### Films that contain nitrogen compared by minimum direct gap and ionisation energy

Tabulated are calculated minimum direct gap and ionisation energy (PBE, GPAW 26.7.0) for 16 films that contain nitrogen. Before these calculations, each structure was relaxed with PBEsol.

| crystal | crystal structure | film | minimum direct gap (eV) | ionisation energy (eV) |
|---|---|---|---|---|
| Ga2PN(11-20) | P3m1 | 5.3 Å | 1.3 | 5.395 |
| Al2GaN3(010) | – | 14 Å, Al at the surface | 2.6 | 5.599 |
| Cd3Ge5Pb2N10(11-20) | – | 8 Å, Pb at the surface | 0.5 | 4.536 |
| B3PN2(11-20) | P3m1 | 6.9 Å | 0.6 | 4.696 |
| BC2N(110) | P222_1 | 5.1 Å | 1.6 | 5.631 |
| Si2CN4(100) | Aea2 | 13.8 Å | 3.7 | 6.398 |
| CsCNO(100) | Pnma | 11.7 Å | 4.4 | 5.801 |
| AlGaAsN(11-20) | P3m1 | 3.6 Å | 2.3 | 5.322 |
| Al3In2B5N10(11-20) | – | 7 Å, In at the surface | 0.9 | 4.056 |
| AlGa2P2N(100) | Imm2 | 5.4 Å | 0.4 | 4.979 |
| Ga2AsN(010) | Cm | 10.7 Å | 1.4 | 5.289 |
| Sc2Al4Ga3N9(010) | – | 14 Å, Sc at the surface | 1.5 | 3.368 |
| Al3Ga2B5N10(11-20) | – | 7 Å, Ga at the surface | 2.1 | 5.120 |
| Sc2GaN3(010) | Immm | 4.5 Å | 1.5 | 3.919 |
| GaN(10-10) | – | 8 Å, Ga at the surface | 1.8 | 5.679 |
| Li4NF(001) | I4_1/a | 4.9 Å | 0.8 | 2.495 |

The minimum direct gap is largest for CsCNO(100), at 4.4 eV, and smallest for AlGa2P2N(100), at 0.4 eV. Ionisation energy and minimum direct gap tend to increase together across the table. Compared with Sc2Al4Ga3N9(010), AlGa2P2N(100) has a higher ionisation energy, 4.979 eV against 3.368 eV, but a smaller minimum direct gap, 0.4 eV against 1.5 eV. The trend also fails for Ga2PN(11-20) versus Al3Ga2B5N10(11-20), where the higher ionisation energy of Ga2PN(11-20) (5.395 eV vs. 5.120 eV) is accompanied by a smaller minimum direct gap (1.3 eV vs. 2.1 eV).